For 13 films with (110) faces, the surface energy, electron affinity, ionisation energy and minimum direct gap were calculated in the unnamed plane-wave code at the r2SCAN level and are listed in the table.

```
crystal       crystal structure    film  surface energy (J/m²)  electron affinity (eV)  ionisation energy (eV)  minimum direct gap (eV)
SnSiO4(110)              C222_1  15.4 Å                  0.607                    5.40                    8.67                      3.5
ThCl4(110)             I4_1/amd  14.9 Å                  0.295                    4.46                    8.54                      4.1
ScTaO4(110)                P2/c   7.3 Å                  1.523                    3.05                    7.00                      4.0
ZnS(110)            zinc blende  11.6 Å                  0.549                    3.41                    6.32                      2.9
CdS(110)            zinc blende  14.4 Å                  0.466                    4.38                    6.24                      1.9
IrO2(110)              I4_1/amd   5.5 Å                  1.707                    5.46                    5.79                      0.3
GaP(110)            zinc blende  21.1 Å                  0.918                    4.19                    5.53                      2.0
InP(110)            zinc blende   8.4 Å                  0.710                    3.84                    5.46                      1.6
GaAlSb2(110)              I-42d  17.4 Å                  0.620                    4.00                    4.87                      1.2
MgO(110)              rock salt  10.4 Å                  2.485                    2.14                    4.83                      2.7
ScAlN2(110)              P4/mmm  19.3 Å                  1.108                    2.32                    3.74                      1.4
ThPdSn(110)        half-Heusler  14.2 Å                  1.429                    3.36                    3.52                      0.2
K2O(110)           antifluorite   6.7 Å                  0.413                    1.25                    2.56                      1.4
```

Crystals with a larger minimum direct gap mostly have a higher ionisation energy as well. The tendency does not hold for MgO(110) and IrO2(110). With a minimum direct gap of 2.7 eV against 0.3 eV, MgO(110) still has an ionisation energy of 4.83 eV, which is lower than the 5.79 eV of IrO2(110). SnSiO4(110) has the highest ionisation energy, at 8.67 eV. K2O(110) has the lowest, at 2.56 eV.